**Crystals of three elements: formation energy, transverse speed of sound and Young's modulus**

The following values of formation energy, transverse speed of sound and Young's modulus were calculated for 13 crystals of three elements with PET-OMat-S, using UPET.

```
crystal             formation energy (eV/atom)  transverse speed of sound (km/s)  Young's modulus (GPa)
Al4CoNi (R-3m)                           -0.37                              3.20                  112.5
PdIrGe2 (P2_1/c)                         -0.40                              2.31                  159.8
TiPtGe2 (Pmc2_1)                         -0.46                              2.04                  106.2
Mo6SiGe (F4_132)                         -0.25                              3.53                  300.7
LuIn3C3 (P6_3/mmc)                        0.49                              2.87                  165.6
Ti3NbN4 (P4/mmm)                         -1.55                              4.82                  359.9
Th2Sn3Bi3 (R-3m)                         -0.36                              1.30                   47.9
MnAlCo2 (P4_2/mmc)                       -0.34                              3.64                  245.2
Ga3As2P (I-4m2)                          -0.35                              2.92                  100.3
MgCd2Te3 (P3m1)                          -0.60                              1.59                   33.2
Sc5InN6 (R32)                            -1.53                              4.09                  184.3
Cr3W2N5 (P-6m2)                          -0.43                              3.51                  318.9
MnFeRh2 (Heusler)                        -0.10                              2.96                  218.2
```

Where the transverse speed of sound is higher, the Young's modulus is usually higher as well. The tendency does not hold for Sc5InN6 and Cr3W2N5. The transverse speed of sound of Sc5InN6 is higher, 4.09 km/s against 3.51 km/s, but its Young's modulus, 184.3 GPa, is lower than that of Cr3W2N5, 318.9 GPa.

One more deviation occurs between Al4CoNi and LuIn3C3. Despite the higher transverse speed of sound of Al4CoNi (3.20 km/s, compared with 2.87 km/s for LuIn3C3), its Young's modulus is lower: 112.5 GPa against 165.6 GPa. Crystals that contain nitrogen, 3 in number, average a Young's modulus of 287.7 GPa. The rest average 149.0 GPa.